Unnamed-code calculations with r2SCAN+rVV10 give the mean nearest-neighbour distance, band gap and density of the 8 crystals that contain iodine listed here. The column of mean atomic mass follows directly from each formula.

```
crystal,structure,mean nearest-neighbour distance (Å),mean atomic mass (u),band gap (eV),density (g/cm³)
WPI,P6_3mc,2.559,113.9,0.0,9.056
BiI,P6_3/mmc,3.168,167.9,0.0,6.040
CuHgI4,P-4m2,2.680,128.6,0.0,5.948
LaIO,P4/nmm,2.754,93.9,3.7,5.941
LaYI2O2,Imma,2.646,85.6,4.0,5.670
CdI2,R-3m,2.995,122.1,2.7,5.648
Y2GeI2,R-3m,2.992,100.8,0.4,5.159
SnI2,R-3m,3.184,124.2,2.0,5.067
```

A larger band gap tends to go with a lower mean atomic mass. Counter to this, the mean atomic mass of CdI2 (122.1 u) is higher than that of Y2GeI2 (100.8 u), although CdI2 has the larger band gap (2.7 eV against 0.4 eV).